Crystals of three elements: density, Debye temperature and shear modulus

Each row gives density, Debye temperature and shear modulus for one of 12 crystals of three elements. The values come from SevenNet-l3i5 calculations in SevenNet.

```
crystal          structure  density (g/cm³)  elastic Debye temperature (K)  shear modulus (GPa)
In3As2P               Imm2            5.085                          239.7                   25
Ta2Al3Ni          P6_3/mmc            9.393                          387.0                   77
NbVW2                 C2/m           13.341                          273.1                   55
Ti7NiSi8                Pm            4.399                          542.9                   70
ZnCd3O4              P-43m            6.120                          257.4                   22
RbKBr2              P4/mmm            3.366                          138.0                    6
LaAs3O9             C222_1            3.991                          291.4                   20
TiCoSi4               Amm2            4.551                          376.7                   32
YAlO3     cubic perovskite            5.291                          731.9                  123
TaAl10W               P312            5.590                          353.8                   39
TiMoN                 P3m1            7.250                          508.8                   88
LiBiO3                R-3c            6.970                          396.5                   54
```

- A higher shear modulus tends to go with a higher Debye temperature. This is a tendency, not a strict rule.
- Compare NbVW2 with TiCoSi4. The shear modulus is 55 GPa for NbVW2 and 32 GPa for TiCoSi4. The Debye temperature is 273.1 K for NbVW2 and 376.7 K for TiCoSi4, so NbVW2 has the lower Debye temperature despite its higher shear modulus.
- The 3 crystals that contain aluminium have a mean Debye temperature of 490.9 K. The others have a mean of 336.1 K.
- YAlO3 has the highest Debye temperature in the table, at 731.9 K. RbKBr2 has the lowest, at 138.0 K.